## Table of density and volume per atom for crystals of space group P6/mmm

The table lists density and volume per atom for 9 crystals of space group P6/mmm. All values were calculated with PBE in VASP 6.6.1.

```
crystal,density (g/cm³),volume per atom (Å³)
TbBe2H2,6.0,9.97
Mo2Si5,5.6,13.97
Al2Au,7.6,18.19
La2AlF,5.4,24.87
Zr3MoGe,5.3,27.67
Y2SiF2,2.7,29.53
Cs2Ta,5.9,41.76
Mg7Se,1.2,43.26
K5Au,1.6,69.33
```

Crystals with a larger volume per atom mostly have a lower density. Not every pair fits. For Cs2Ta the volume per atom is 41.76 Å³, for La2AlF it is 24.87 Å³, so Cs2Ta has the larger volume per atom. Its density, 5.9 g/cm³, is still higher than that of La2AlF, 5.4 g/cm³. Although its atoms take up more room, Cs2Ta is denser than La2AlF. The mean atomic mass decides this. It is 148.9 u for Cs2Ta and 81.0 u for La2AlF. Density equals mean atomic mass over volume per atom. The volume per atom is largest for K5Au (69.33 Å³) and smallest for TbBe2H2 (9.97 Å³).